## Data on densities of states near the Fermi level for crystals that contain selenium

For 16 crystals that contain selenium, the densities of states near the Fermi level were calculated with PBEsol using GPAW and are given below. All structures had been relaxed with r2SCAN prior to these calculations. Unlike the other columns, the mean atomic mass comes directly from the formula, not from the calculations.

```
crystal,structure,mean atomic mass (u),DOS within 0.2 eV of the Fermi level (states/eV per atom)
Ba2CuSe3,P-6,95.85,1.0
V2SeS,Imm2,53.23,0.9
Cu3Se2,P-42_1m,69.72,0.8
V2Se5,I4/mmm,70.96,0.8
GaCu2AgSe4,I-42m,77.57,0.7
Ga2GeTe2Se2,I-4m2,89.32,0.5
Zn5Te3Se2,C2/m,86.76,0.4
CdSe,rock salt,95.69,0.3
ZnCu2PbSe4,I-4,89.44,0.3
SnAs2Se4,I-4m2,83.49,0.3
CdSnTeSe,P4/mmm,109.42,0.2
CuGeBiSe,R3m,106.03,0.1
Zr2SeS,Imm2,73.37,0.1
HfSe,WC type,128.73,0.1
Hg3Te2Se,C222,155.99,0.0
Cd3Te2Se,C222,111.90,0.0
```

A higher mean atomic mass mostly goes with a lower density of states near the Fermi level. Compared with Zr2SeS, Ba2CuSe3 has a higher mean atomic mass, 95.85 u against 73.37 u, and nevertheless a higher density of states near the Fermi level, 1.0 states/eV per atom against 0.1 states/eV per atom.